Surface energy, ionisation energy and mean nearest-neighbour distance of films with (11-20) faces

Using CP2K 2026.2 and PBEsol, the surface energy, ionisation energy and mean nearest-neighbour distance were calculated for 19 films with (11-20) faces. The results are tabulated below.

\begin{tabular}{lrrrrr}
\hline
crystal & crystal structure & film & surface energy (J/m²) & ionisation energy (eV) & mean nearest-neighbour distance (Å) \\
\hline
MgO2(11-20) & R-3m & 4.8 Å & 1.7 & 4.29 & 1.6675 \\
Si2GeC(11-20) & R3m & 3.4 Å & 0.6 & 4.72 & 1.9429 \\
SrTa2O6(11-20) & P-31m & 10.6 Å & 1.0 & 7.83 & 1.9675 \\
CdO(11-20) & wurtzite & 5.5 Å & 0.9 & 5.88 & 2.1393 \\
Al2GaIn2P5(11-20) & R3m & 4.0 Å & 0.7 & 5.77 & 2.3489 \\
Al2GaAs2P(11-20) & P3m1 & 4.0 Å & 0.7 & 5.54 & 2.3690 \\
CaCuP(11-20) & P6\_3/mmc & 6.0 Å & 1.3 & 4.22 & 2.4416 \\
AlAs(11-20) & wurtzite & 10.1 Å & 0.7 & 5.33 & 2.4558 \\
Ca2BrN(11-20) & R-3m & 5.5 Å & 1.0 & 2.92 & 2.4628 \\
AlInSbP(11-20) & P3m1 & 8.5 Å & 0.3 & 4.92 & 2.5111 \\
Ge4SnTe2S3(11-20) & R3m & 8.1 Å & 0.3 & 4.81 & 2.5613 \\
LaYS3(11-20) & P3m1 & 6.7 Å & 0.8 & 4.30 & 2.6506 \\
GeSnTeSe(11-20) & R3m & 6.3 Å & 0.4 & 4.51 & 2.6705 \\
SnPbSeS(11-20) & R3m & 4.3 Å & 0.3 & 4.66 & 2.7057 \\
GeTe(11-20) & R3m & 10.4 Å & 0.4 & 4.79 & 2.7588 \\
CdSe(11-20) & NiAs type & 8.1 Å & 0.2 & 5.93 & 2.7637 \\
RbYS2(11-20) & R-3m & 8.2 Å & 0.7 & 4.42 & 2.7846 \\
CdPbTe2(11-20) & R-3m & 6.6 Å & 0.5 & 4.55 & 2.9422 \\
Tl3IBr2(11-20) & P-6m2 & 4.5 Å & 0.1 & 5.33 & 3.1229 \\
\hline
\end{tabular}

A higher surface energy usually goes with a smaller mean nearest-neighbour distance in this table. A case that does not fit is the comparison of Ca2BrN(11-20) (surface energy 1.0 J/m², mean nearest-neighbour distance 2.4628 Å) with Si2GeC(11-20) (surface energy 0.6 J/m², mean nearest-neighbour distance 1.9429 Å), where the higher surface energy is accompanied by a larger mean nearest-neighbour distance. A second departure is seen for RbYS2(11-20) relative to AlInSbP(11-20): the surface energy of RbYS2(11-20) is higher, 0.7 J/m² versus 0.3 J/m², whereas its mean nearest-neighbour distance is larger, 2.7846 Å versus 2.5111 Å.